## Distance to the site's neighbours and change in volume per atom of point defects in crystals that contain cadmium

This table contains calculated values of the distance to the site's neighbours and change in volume per atom for 11 point defects in crystals that contain cadmium. The calculations were made with CHGNet 0.3.0 in the chgnet package.

```
crystal	crystal structure	defect	mean distance to neighbours (Å)	change in volume (%)
CdSnO3	R32	Al-doped, cell of 30 atoms	1.980	-2.8
ZnCdO2	Cm	12.5% Cu	2.042	-1.9
MnCd3S4	I-42m	Ga-doped, cell of 32 atoms	2.348	-1.3
MgCd3Te4	R3m	6.25% As	2.642	-1.3
Mg3Cd5Te8	Amm2	Au-doped, cell of 32 atoms	2.777	-0.8
CaCd2P2	P-3m1	S-doped, cell of 30 atoms	2.881	0.3
ZnCd2Te2Se	Imm2	Mg-doped, cell of 30 atoms	2.720	0.8
MgCd2S3	I-4m2	As-doped, cell of 30 atoms	2.685	1.2
Cd5Te4S	R3m	I-doped, cell of 30 atoms	3.185	1.3
Cd2TeS	P3m1	25% Sb, +3% biaxial strain in the (0001) plane	2.802	2.1
Cd2SeS	R-3m	I-doped, cell of 28 atoms	3.168	2.6
```

The distance to the site's neighbours ranges from 1.980 Å for Al-doped CdSnO3 to 3.185 Å for I-doped Cd5Te4S. Where the distance to the site's neighbours is larger, the change in volume per atom is usually larger too.

This does not hold for Au-doped Mg3Cd5Te8 and As-doped MgCd2S3. The distance to the site's neighbours of Au-doped Mg3Cd5Te8 is larger, 2.777 Å against 2.685 Å, while its change in volume per atom is smaller, −0.8 % against 1.2 %. A similar distance to the site's neighbours does not imply a similar change in volume per atom: MgCd3Te4 with 6.25% As and As-doped MgCd2S3 have 2.642 Å and 2.685 Å but −1.3 % and 1.2 %.